Here are 7 films with (110) faces, each with its work function and density of states near the Fermi level as calculated by PBE. The calculations were run in VASP. The atomic positions and cell shapes come from an earlier relaxation with PBEsol, a different method from the one used for the values themselves.

| crystal | crystal structure | film | work function (eV) | DOS within 0.2 eV of the Fermi level (states/eV per atom) |
|---|---|---|---|---|
| VNi2(110) | Immm | 10.2 Å | 4.86 | 0.919 |
| BeCoNiGe(110) | F-43m | 3.9 Å | 4.70 | 0.591 |
| WSiGe(110) | I4mm | 9.2 Å | 4.35 | 0.591 |
| Li2ScAg2(110) | C2/m | 10.4 Å | 2.75 | 0.566 |
| GaIn(110) | CsCl type | 10.0 Å | 3.81 | 0.457 |
| ZrTiN2(110) | P4/mmm | 6.6 Å | 2.39 | 0.433 |
| Li2ZnGe(110) | F-43m | 8.6 Å | 3.32 | 0.101 |

There is a general tendency in the table for a higher density of states near the Fermi level to go along with a larger work function. One exception is Li2ScAg2(110). Its density of states near the Fermi level of 0.566 states/eV per atom is higher than the 0.457 states/eV per atom of GaIn(110), but its work function, at 2.75 eV, is smaller than that of GaIn(110), at 3.81 eV.